The table below holds the mean nearest-neighbour distance and work function of 12 sheets that contain tantalum, obtained from PBEsol calculations performed in CP2K.

```
crystal     mean nearest-neighbour distance (Å)  work function (eV)
TaNb2Te6                                  2.785               4.655
TaMoTe4                                   2.783               4.806
HfTaTeSeS2                                2.555               4.833
TaWTe4                                    2.754               4.855
Ta2NiSe5                                  2.463               4.990
TaMo3Te8                                  2.744               4.996
TaNb2Se6                                  2.580               5.024
Ta3SnS8                                   2.472               5.310
TaMo3Se8                                  2.540               5.319
TaWSe4                                    2.553               5.329
TaNb2S6                                   2.445               5.501
TaNb2O6                                   1.994               5.573
```

TaNb2Te6 has the largest mean nearest-neighbour distance in the table at 2.785 Å, while TaNb2O6 has the smallest at 1.994 Å. Crystals with a larger mean nearest-neighbour distance tend to have a smaller work function. The trend does not hold for TaWSe4 and Ta2NiSe5. Although the mean nearest-neighbour distance of TaWSe4 is larger (2.553 Å versus 2.463 Å), its work function, 5.329 eV, is larger than that of Ta2NiSe5, 4.990 eV.